# Films with (11-20) faces that contain arsenic: calculated electron affinity, band gap and ionisation energy

The table below lists the electron affinity, band gap and ionisation energy of 9 films with (11-20) faces that contain arsenic. All values were calculated with PBE+D3(BJ) in CP2K 2026.2. All structures were taken from an earlier relaxation with PBEsol.

```
crystal             crystal structure   film  electron affinity (eV)  band gap (eV)  ionisation energy (eV)
AlGaInAs3(11-20)                 P3m1  4.1 Å                   3.479          1.700                     5.2
GaIn2As3(11-20)                  P3m1  4.2 Å                   3.441          1.568                     5.0
In2AsN(11-20)                    P3m1  3.9 Å                   3.692          1.393                     5.1
In5Sb2As3(11-20)                  R3m  4.4 Å                   3.625          1.343                     5.0
Al3AsP2(11-20)                   P3m1  7.8 Å                   4.308          1.277                     5.6
Ga2InAs2P(11-20)                 P3m1  8.1 Å                   3.913          1.126                     5.0
Ga4InSbAs4(11-20)                 R3m  8.3 Å                   3.779          0.913                     4.7
Al2In3Sb4As(11-20)                R3m  8.9 Å                   3.885          0.828                     4.7
In2SbAs(11-20)                   P3m1  6.7 Å                   4.257          0.719                     5.0
```

Looking down the table, one sees that the band gap mostly runs opposite to the electron affinity: crystals with a larger electron affinity usually have a smaller band gap. The trend does not hold for Al3AsP2(11-20) and Al2In3Sb4As(11-20). Although Al3AsP2(11-20) has the larger electron affinity of the two (4.308 eV against 3.885 eV), its band gap is larger than that of Al2In3Sb4As(11-20) (1.277 eV against 0.828 eV). Averaged over the 4 crystals that contain antimony, the band gap is 0.951 eV. For the others, the mean is 1.413 eV. Among the crystals in the table, AlGaInAs3(11-20) has the largest band gap (1.700 eV) and In2SbAs(11-20) has the smallest band gap (0.719 eV).